I calculated the density, formation energy and lattice parameter a of 9 crystals of space group I422 with WC, using SIESTA, and the values are collected below.

| crystal | density (g/cm³) | formation energy (eV/atom) | a (Å) |
|---|---|---|---|
| In4CuAu | 9.616 | −0.076 | 6.811 |
| In4CuPd | 8.789 | −0.208 | 6.652 |
| In4NiCu | 8.670 | −0.025 | 6.515 |
| In4CuAg | 8.418 | 0.004 | 6.810 |
| Al4CuPt | 6.567 | −0.433 | 6.121 |
| Na4MgAu | 3.126 | −0.096 | 7.806 |
| Na4MgAg | 2.146 | 0.041 | 7.856 |
| Na4MgCd | 2.063 | 0.029 | 7.884 |
| Na4MgCu | 1.808 | 0.187 | 7.809 |

As a tendency, I see a larger lattice parameter a in the crystals whose formation energy is higher. One exception is In4NiCu: its formation energy is higher than that of Na4MgAu (−0.025 eV/atom against −0.096 eV/atom), yet its lattice parameter a is smaller (6.515 Å against 7.806 Å).